## Calculated density of states near the Fermi level and maximum atomic spin moment of crystals that contain iron

The table below lists the density of states near the Fermi level and maximum atomic spin moment of 10 crystals that contain iron. All values were calculated with PW91 using FLEUR. Prior to these calculations, the structures had been relaxed with PBEsol.

| crystal | DOS within 0.2 eV of the Fermi level (states/eV per atom) | max. spin moment of an atom (μB) |
|---|---|---|
| Fe6CoNi (Amm2) | 0.9 | 2.635 |
| Fe2PdPt (Pmmm) | 0.6 | 2.910 |
| FePt (R-3m) | 0.7 | 2.860 |
| Fe2CoNi (I4/mmm) | 1.1 | 2.527 |
| Fe2CoNi (P4/mmm) | 1.2 | 2.704 |
| BiFeO3 (cubic perovskite) | 0.5 | 2.383 |
| Ga2Fe3Mo3 (R-3m) | 0.7 | 1.981 |
| Al2Fe3Mo3 (R-3m) | 0.7 | 1.950 |
| In2Fe3Mo3 (R-3m) | 1.0 | 2.081 |
| MnFeGe (P6_3/mmc) | 0.8 | 2.323 |

Within this set of crystals, the maximum atomic spin moment shows no evident dependence on the density of states near the Fermi level. When the 3 crystals that contain nickel are taken separately, their densities of states near the Fermi level average 1.1 states/eV per atom. The other crystals average 0.7 states/eV per atom.